Calculated transverse speed of sound, elastic constant C12, density and maximum zone-centre phonon frequency without LO shift of crystals that contain zirconium

We used UPET with PET-OMat-S to calculate the transverse speed of sound, elastic constant C12, density and maximum zone-centre phonon frequency without LO shift of 14 crystals that contain zirconium. The table shows the values. Whether every crystal here can be made is not shown by calculations of this kind. Some of them exist only on paper.

| crystal | structure | transverse speed of sound (km/s) | C12 (GPa) | density (g/cm³) | max. phonon at Γ, no LO shift (cm⁻¹) |
|---|---|---|---|---|---|
| Cs2ZrPCl | P-6m2 | 1.457 | 30.5 | 3.464 | 297 |
| SrZrPI | R3m | 2.094 | 23.6 | 5.076 | 311 |
| Zr4AlN3 | P6_3/mmc | 4.158 | 103.6 | 6.280 | 513 |
| ZrCrCN | R3m | 4.537 | 150.2 | 6.518 | 634 |
| ZrFe2PbO6 | R3 | 2.812 | 122.6 | 6.727 | 621 |
| Zr2VCN2 | P3m1 | 4.659 | 146.6 | 6.734 | 596 |
| Zr3N2 | R3m | 2.912 | 95.5 | 6.827 | 478 |
| ZrNiGe | half-Heusler | 3.252 | 83.8 | 7.278 | 245 |
| Zr3Co3SiGe2 | P-62m | 3.179 | 105.9 | 7.523 | 329 |
| Zr3Nb3SnSb | R3 | 1.833 | 90.4 | 8.002 | 218 |
| Zr2FePd3 | R-3m | 2.500 | 93.0 | 9.143 | 309 |
| Zr2Hf2CN3 | R-3m | 3.780 | 131.3 | 10.137 | 583 |
| Zr2Hf3N5 | I4/mmm | 3.460 | 208.5 | 11.046 | 510 |
| ZrHf3CN3 | R3m | 3.533 | 135.5 | 11.757 | 594 |

Of all entries, Zr2VCN2 has the highest transverse speed of sound (4.659 km/s). Cs2ZrPCl has the lowest (1.457 km/s). Crystals with a higher elastic constant C12 mostly have a higher transverse speed of sound as well. The tendency does not hold for ZrFe2PbO6 and ZrNiGe. Although the elastic constant C12 of ZrFe2PbO6 is higher (122.6 GPa against 83.8 GPa), its transverse speed of sound is lower (2.812 km/s against 3.252 km/s). The mean transverse speed of sound is 3.863 km/s over the 7 crystals that contain nitrogen and 2.447 km/s over the remaining ones.